### Calculated density and mean nearest-neighbour distance for crystals of space group Cm that contain lead

The table lists density and mean nearest-neighbour distance for 8 crystals of space group Cm that contain lead, calculated with PBEsol in GPAW 26.7.0.

```
crystal      density (g/cm³)  mean nearest-neighbour distance (Å)
Si10GePb                 3.6                                 2.38
HfTa2PbSe8               6.8                                 2.49
Si4GeSnPbC5              5.7                                 1.98
Cd2Pb3Te4Se              8.1                                 2.97
Si3Ge6SnPb2              5.7                                 2.49
SiGe2Pb                  6.1                                 2.51
Si4Ge4SnPb3              6.0                                 2.49
SiSn3Pb2                 6.6                                 2.71
```

Of all entries, Cd2Pb3Te4Se has the highest density, 8.1 g/cm³, and Si10GePb the lowest density, 3.6 g/cm³. Density tends to be higher where mean nearest-neighbour distance is larger. One exception: the mean nearest-neighbour distance of SiGe2Pb is larger than that of HfTa2PbSe8, 2.51 Å against 2.49 Å, yet its density, 6.1 g/cm³, is lower than 6.8 g/cm³. For the 5 crystals that contain germanium, mean density is 5.4 g/cm³. For all others it is 7.2 g/cm³.